### Calculated change in volume per atom and distance to the site's neighbours for gadolinium-doped crystals

The values of change in volume per atom and distance to the site's neighbours shown here for 9 gadolinium-doped crystals were obtained from calculations with PET-OMat-S, run in UPET.

```
crystal  crystal structure                      defect  change in volume (%)  mean distance to neighbours (Å)
SrTiO3    cubic perovskite  Gd-doped, cell of 40 atoms                  4.95                           2.1521
LiNbO3                 R3c  Gd-doped, cell of 40 atoms                  2.83                           2.2267
MoN               P6_3/mmc  Gd-doped, cell of 32 atoms                  2.23                           2.3349
HfN              rock salt  Gd-doped, cell of 32 atoms                  1.56                           2.3592
CeO2              fluorite  Gd-doped, cell of 24 atoms                  0.31                           2.3995
Ce2YO3               P-3m1  Gd-doped, cell of 24 atoms                  0.39                           2.4121
CdS            zinc blende  Gd-doped, cell of 32 atoms                  1.37                           2.6602
Rh                     fcc  Gd-doped, cell of 27 atoms                  2.58                           2.7714
PbSe             rock salt  Gd-doped, cell of 32 atoms                 -0.24                           2.9674
```

Among these crystals, Gd-doped PbSe has the largest distance to the site's neighbours, 2.9674 Å, and Gd-doped SrTiO3 has the smallest, 2.1521 Å. Crystals with a larger distance to the site's neighbours tend to have a smaller change in volume per atom, though not in every case. A departure from this pattern is seen for Gd-doped Rh and Gd-doped CeO2. Their distances to the site's neighbours are 2.7714 Å and 2.3995 Å, so Gd-doped Rh has the larger distance to the site's neighbours, but the changes in volume per atom are 2.58 % and 0.31 %, so the change in volume per atom of Gd-doped Rh is larger.